## Table of distance to the site's neighbours, density of states near the Fermi level and change in volume per atom: point defects in crystals that contain titanium

Using VASP at the PBEsol level, I obtained the distance to the site's neighbours, density of states near the Fermi level and change in volume per atom of 9 point defects in crystals that contain titanium, as listed below.

| crystal | crystal structure | defect | mean distance to neighbours (Å) | DOS within 0.4 eV of the Fermi level (states/eV per atom) | change in volume (%) |
|---|---|---|---|---|---|
| TiNb7N8 | Pmm2 | 7.14% Ta | 2.1806 | 0.27 | 0.0 |
| TiTa2C3 | P-3m1 | Ge-doped, cell of 24 atoms | 2.4290 | 0.31 | 5.0 |
| TiGe2 | Fddd | 25% Hf | 2.8194 | 0.36 | 2.9 |
| TiAlNiRu | P4mm | 25% Sc | 2.7932 | 0.39 | 1.8 |
| TiH2 | fluorite | Hf-doped, cell of 48 atoms | 1.9833 | 0.45 | 1.5 |
| Ti2TaAl5 | P4/mmm | W-doped, cell of 32 atoms | 2.7767 | 0.52 | -0.6 |
| HfTi3N2 | Pmn2_1 | 25% C | 2.1372 | 0.54 | 1.5 |
| TiAl | P4/mmm | Ge-doped, cell of 32 atoms | 2.7979 | 0.86 | -0.4 |
| ZrTi2 | P-6m2 | Mo-doped, cell of 36 atoms | 2.8778 | 1.24 | -1.0 |

Crystals with a higher density of states near the Fermi level mostly have a smaller change in volume per atom. Not every pair follows this. For TiAlNiRu with 25% Sc the density of states near the Fermi level is 0.39 states/eV per atom and for TiNb7N8 with 7.14% Ta it is 0.27 states/eV per atom, so TiAlNiRu with 25% Sc has the higher density of states near the Fermi level, yet the change in volume per atom of TiAlNiRu with 25% Sc, 1.8 %, is larger than that of TiNb7N8 with 7.14% Ta, 0.0 %. The change in volume per atom is largest for Ge-doped TiTa2C3, with 5.0 %, and smallest for Mo-doped ZrTi2, with -1.0 %.